# Results for band gap and ionisation energy of films that contain silicon

The following table gives the calculated band gap and ionisation energy of 6 films that contain silicon. The calculations were carried out with PBE+rVV10L in VASP. The structures used here had previously been relaxed with PBE.

```
crystal	crystal structure	film	band gap (eV)	ionisation energy (eV)
SnGeSiC(11-20)	P3m1	7.5 Å	0.1	4.59
Si3Ge4C(11-20)	P3m1	9.5 Å	0.3	4.75
SiGe(110)	zinc blende	15.8 Å, H-capped	0.9	4.48
Si2Ge(010)	Imm2	5.9 Å, H-capped	1.5	4.88
SiC(10-10)	wurtzite	13.4 Å, H-capped	2.6	4.95
ZrSiO4(001)	I4_1/a	13.3 Å	4.0	7.42
```

The band gap ranges from 0.1 eV for SnGeSiC(11-20) to 4.0 eV for ZrSiO4(001). In general, a larger band gap is accompanied by a higher ionisation energy, although the relation is not strict. The tendency does not hold for SiGe(110) and SnGeSiC(11-20). Here SiGe(110) has the larger band gap (0.9 eV, against 0.1 eV for SnGeSiC(11-20)), but its ionisation energy, 4.48 eV, is lower than the 4.59 eV found for SnGeSiC(11-20).